Below you'll find outward shift of the neighbours and gap between filled and empty levels for 6 point defects in crystals that contain chlorine. These are calculated values (WC, run in SIESTA).

```
crystal     crystal structure                                                               defect  mean outward shift of neighbours (Å)  gap between filled and empty levels (eV)
LiCl                     Immm  Cl vacancy, −2% biaxial strain in the (110) plane, cell of 31 atoms                                  −0.1                                     1.107
ZnGeCl6                     –                                  Zn vacancy, sheet, cell of 31 atoms                                   0.0                                     0.056
K2BrCl                 P4/mmm                                         Cl vacancy, cell of 31 atoms                                   0.0                                     0.097
CdCl2                       –                                  Cd vacancy, sheet, cell of 35 atoms                                   0.1                                     0.000
Rb2PbCl6                Fm-3m                                         Rb vacancy, cell of 35 atoms                                   0.1                                     0.000
Ba3CaCl4F4               I4mm                           Ba vacancy (site 1 of 2), cell of 23 atoms                                   0.3                                     2.149
```

The outward shift of the neighbours ranges from −0.1 Å for the Cl vacancy in LiCl up to 0.3 Å for the Ba vacancy in Ba3CaCl4F4. As far as this table goes, the gap between filled and empty levels doesn't follow the outward shift of the neighbours in any consistent way.